The table below covers 16 crystals of three elements and gives the elastic constant C11 and Young's modulus of each. PET-OMAD-S calculations in UPET supply every value.

<table>
<tr><th>crystal</th><th>structure</th><th>C11 (GPa)</th><th>Young's modulus (GPa)</th></tr>
<tr><td>Ta5VC6</td><td>P-3m1</td><td>510</td><td>417</td></tr>
<tr><td>TiNb2Ru3</td><td>P4/mmm</td><td>329</td><td>185</td></tr>
<tr><td>Si3Pb2C5</td><td>R3m</td><td>289</td><td>219</td></tr>
<tr><td>ZnAgPt6</td><td>P4/mmm</td><td>274</td><td>180</td></tr>
<tr><td>Nb6AlAs</td><td>Pm-3</td><td>257</td><td>169</td></tr>
<tr><td>Pd4SiGe</td><td>P-6</td><td>253</td><td>138</td></tr>
<tr><td>TaSiBi</td><td>P4/nmm</td><td>187</td><td>179</td></tr>
<tr><td>InCuAg2</td><td>P3m1</td><td>130</td><td>73</td></tr>
<tr><td>SrMgSi</td><td>P4/nmm</td><td>94</td><td>78</td></tr>
<tr><td>LiHgP</td><td>half-Heusler</td><td>93</td><td>79</td></tr>
<tr><td>LiAg2Ge</td><td>Heusler</td><td>85</td><td>64</td></tr>
<tr><td>LuMg6Sc</td><td>P-6m2</td><td>78</td><td>61</td></tr>
<tr><td>In5Sb4P</td><td>R3m</td><td>74</td><td>53</td></tr>
<tr><td>MgTlH3</td><td>cubic perovskite</td><td>69</td><td>56</td></tr>
<tr><td>Hg2TeSe</td><td>R3m</td><td>66</td><td>34</td></tr>
<tr><td>Cs4SnTe4</td><td>P-43m</td><td>19</td><td>12</td></tr>
</table>

The table's highest Young's modulus belongs to Ta5VC6 (417 GPa), its lowest to Cs4SnTe4 (12 GPa). A higher elastic constant C11 generally goes with a higher Young's modulus in this table. Compare InCuAg2 with LiHgP: InCuAg2 has a higher elastic constant C11 (130 GPa against 93 GPa), and still its Young's modulus is lower (73 GPa against 79 GPa).